# A look at surface energy, minimum direct gap and mean nearest-neighbour distance in films that contain lanthanum

The following table brings together 11 films that contain lanthanum, with surface energy, minimum direct gap and mean nearest-neighbour distance for each, as calculated with r2SCAN in the unnamed program.

| crystal | crystal structure | film | surface energy (J/m²) | minimum direct gap (eV) | mean nearest-neighbour distance (Å) |
|---|---|---|---|---|---|
| LaInCu2O4(010) | C2/m | 5.5 Å | 0.81 | 1.38 | 1.90 |
| LaCoSi(100) | P4/nmm | 4.0 Å | 1.27 | 0.44 | 2.26 |
| LaBiTeO2(100) | I4mm | 4.0 Å | 0.61 | 1.95 | 2.35 |
| KLaHf2O6(100) | I-42m | 11.4 Å | 1.26 | 4.28 | 2.13 |
| LaBiO4(001) | C2/c | 10.3 Å | 1.04 | 1.18 | 2.13 |
| LaTaO4(100) | I-4m2 | 8.0 Å | 0.51 | 4.45 | 1.99 |
| LaAgSO(100) | P4/nmm | 12.3 Å | 0.96 | 1.45 | 2.45 |
| LaAlO3(11-20) | R-3c | 8.0 Å | 1.49 | 4.39 | 1.96 |
| LaZnPO(101) | P4/nmm | 3.6 Å | 0.75 | 2.12 | 2.28 |
| LaClO(100) | P4/nmm | 6.2 Å | 0.84 | 4.67 | 2.56 |
| LaSbO4(010) | Pbcn | 19.4 Å | 1.04 | 3.47 | 2.03 |

Of all the crystals listed, LaClO(100) has the largest minimum direct gap, namely 4.67 eV, and LaCoSi(100) the smallest, namely 0.44 eV. In this set of crystals, the minimum direct gap does not appear to depend in any clear way on the surface energy.